Crystals of space group P6_3/mmc that contain germanium and their formation energy, mean nearest-neighbour distance and minimum optical phonon frequency

This table covers 11 crystals of space group P6_3/mmc that contain germanium. Their formation energy, mean nearest-neighbour distance and minimum optical phonon frequency were calculated with PET-OMAD-S using UPET.

| crystal | formation energy (eV/atom) | mean nearest-neighbour distance (Å) | min. optical phonon at Γ (cm⁻¹) |
|---|---|---|---|
| Sc2Ge | −0.68 | 2.7913 | 127 |
| MgScGe | −0.49 | 2.7632 | 81 |
| Ti3SiGe2 | −0.49 | 2.5423 | 75 |
| LaSiGe | −0.64 | 2.7107 | 72 |
| ScGaGe | −0.47 | 2.6839 | 72 |
| Li9Ge4 | −0.36 | 2.5701 | 35 |
| InGeB | 0.42 | 2.4536 | −30 |
| Hf3Ge2 | −0.16 | 2.6151 | −33 |
| SiGe3C2 | 0.86 | 2.2339 | −50 |
| LaInGe | −0.53 | 2.8817 | −61 |
| AgGeB | 0.55 | 2.3225 | −68 |

In this set the formation energy is highest for SiGe3C2 (0.86 eV/atom) and lowest for Sc2Ge (−0.68 eV/atom). A larger mean nearest-neighbour distance goes, on the whole, with a lower formation energy. Hf3Ge2 runs against this tendency: its mean nearest-neighbour distance of 2.6151 Å is larger than that of Ti3SiGe2 (2.5423 Å), yet its formation energy, −0.16 eV/atom, is higher than the −0.49 eV/atom of Ti3SiGe2. Split by whether they contain scandium, the crystals give mean formation energies of −0.55 eV/atom for the 3 that do and −0.04 eV/atom for the others. Where a phonon frequency in the table is negative, it should be read as imaginary. The structure in that case is not stable in this form.